Results for crystals of four elements: net spin moment per atom and band gap

We calculate net spin moment per atom and band gap for 6 crystals of four elements with revTPSS, running VASP, and list the results below. Before these calculations, another method, r2SCAN, relaxes the crystal structures. We take the mean atomic mass from the formula, not from the calculations.

```
crystal	structure	net moment per atom (μB)	band gap (eV)	mean atomic mass (u)
Al5CoNi3Cu	P4mm	0.054	0.0	43.35
HfTi2TaO8	Pmmm	0.066	0.0	48.60
LiVPO5	C2/m	0.125	0.5	21.11
LiVPO5	Aem2	0.125	1.1	21.11
BaFe2P2O8	P-1	0.615	0.2	33.77
CoNiCuIr	P3m1	0.742	0.0	93.35
```

We see a general tendency for a higher mean atomic mass to go with a smaller band gap.